We calculated the electron affinity, ionisation energy and minimum direct gap of 13 films with (11-20) faces with HSE06, running VASP, and the values are set out in the table below. The crystal structures had been relaxed beforehand with r2SCAN.

```
crystal            crystal structure   film  electron affinity (eV)  ionisation energy (eV)  minimum direct gap (eV)
SrCuSb(11-20)               P6_3/mmc  6.7 Å                    3.20                     4.2                     0.98
ScInO3(11-20)                    R3m  6.8 Å                    3.21                     7.1                     4.03
InAgSe2(11-20)                  R-3m  3.9 Å                    3.28                     6.6                     3.30
In2AsP(11-20)                    R3m  4.2 Å                    3.29                     5.6                     2.43
Zn2TeSe(11-20)                   R3m  8.3 Å                    3.29                     6.0                     2.68
ZnMoN2(11-20)               P6_3/mmc  5.8 Å                    3.44                     4.2                     0.86
Al5SbAs3P(11-20)                 R3m  4.0 Å                    3.46                     6.1                     2.66
GaInSb2(11-20)                   R3m  4.5 Å                    3.57                     5.2                     1.93
InBiTe2(11-20)                  R-3m  4.5 Å                    3.67                     4.7                     1.11
Cd4Te2SeS(11-20)                 R3m  6.6 Å                    3.69                     6.0                     2.31
MgCdAsCl(11-20)                 P3m1  4.4 Å                    3.71                     5.9                     2.33
CdPb4Te4S(11-20)                 R3m  6.6 Å                    4.11                     4.9                     0.90
Ga4BSb2As3(11-20)                R3m  6.0 Å                    4.69                     5.2                     0.60
```

In most cases, a crystal with a larger minimum direct gap than another also had a higher ionisation energy. This did not hold for SrCuSb(11-20) and Ga4BSb2As3(11-20). The minimum direct gap of SrCuSb(11-20) was larger (0.98 eV against 0.60 eV), while its ionisation energy was lower (4.2 eV against 5.2 eV). For the 3 crystals that contain selenium, the mean minimum direct gap was 2.76 eV. For the rest of the table it was 1.78 eV.